Calculated mean nearest-neighbour distance and maximum zone-centre phonon frequency without LO shift of crystals that contain hafnium

The values in this table come from PET-OMat-S calculations in UPET 0.3.1 and cover the mean nearest-neighbour distance and maximum zone-centre phonon frequency without LO shift of 12 crystals that contain hafnium.

```
crystal        structure  mean nearest-neighbour distance (Å)  max. phonon at Γ, no LO shift (cm⁻¹)
Hf4Pt7Ge6          Im-3m                                 2.68                                227.84
ScHfIr4            F-43m                                 2.76                                254.97
HfW2         cubic Laves                                 2.85                                267.58
HfSn3S8             R-3m                                 2.58                                316.95
Hf3Fe8W             P3m1                                 2.54                                335.22
Hf2CoRu3Si4         C222                                 2.45                                502.70
HfRuN                 Pm                                 2.10                                567.22
HfO2                Pa-3                                 2.11                                678.04
Ca2Hf2S3O3          Fmm2                                 2.26                                709.56
HfTa3CN3            Amm2                                 2.20                                710.02
ZrHfSn2O8           Pmmm                                 2.10                                753.35
HfTi2WO8            Pmmm                                 2.02                                794.00
```

The table shows a tendency for the mean nearest-neighbour distance to decrease as the maximum zone-centre phonon frequency without LO shift increases. The tendency does not hold between HfTa3CN3 and HfRuN: the maximum zone-centre phonon frequency without LO shift is 710.02 cm⁻¹ for HfTa3CN3 and 567.22 cm⁻¹ for HfRuN, but the mean nearest-neighbour distance is 2.20 Å for HfTa3CN3 and 2.10 Å for HfRuN, so HfTa3CN3 has the larger mean nearest-neighbour distance. A further exception is HfW2. Compared with Hf4Pt7Ge6, it shows a higher maximum zone-centre phonon frequency without LO shift (267.58 cm⁻¹ versus 227.84 cm⁻¹) but a mean nearest-neighbour distance that is larger (2.85 Å versus 2.68 Å). Hf4Pt7Ge6 marks the lower end of the maximum zone-centre phonon frequency without LO shift values with 227.84 cm⁻¹, and HfTi2WO8 the upper end with 794.00 cm⁻¹. Among the 4 crystals that contain oxygen, the mean maximum zone-centre phonon frequency without LO shift is 733.74 cm⁻¹, against 397.81 cm⁻¹ for all other entries.